Band gap and ionisation energy in a set of films with (100) faces

The table below lists the band gap and ionisation energy of 9 films with (100) faces, all calculated with r2SCAN+D3(BJ) in GPAW. We did not relax the structures in this step. They had already been relaxed with PBEsol.

```
crystal,crystal structure,film,band gap (eV),ionisation energy (eV)
Al2Ga2In2Sb3As3(100),–,"8 Å, Sb at the surface",0.57,4.534
AlGaInAs3(100),–,"8 Å, As at the surface",1.26,5.262
Ga3As2P(100),I-4m2,7.9 Å,1.30,5.322
GaIn2AsP2(100),Imm2,8.2 Å,1.44,5.335
Ga5As3P2(100),Imm2,7.9 Å,1.36,5.387
Al2GaAs3(100),I-4m2,10.1 Å,1.06,5.486
GaIn2P3(100),I-4m2,4.0 Å,1.81,5.546
ZnCd2SeS2(100),I-4m2,8.1 Å,1.97,5.944
SiGeO4(100),P2_1,4.4 Å,4.99,8.751
```

Crystals with a larger band gap mostly also have a higher ionisation energy. Ga3As2P(100) and Al2GaAs3(100) depart from this pattern. The band gap is larger for Ga3As2P(100) (1.30 eV) than for Al2GaAs3(100) (1.06 eV), yet the ionisation energy of Ga3As2P(100), at 5.322 eV, is lower than the 5.486 eV found for Al2GaAs3(100).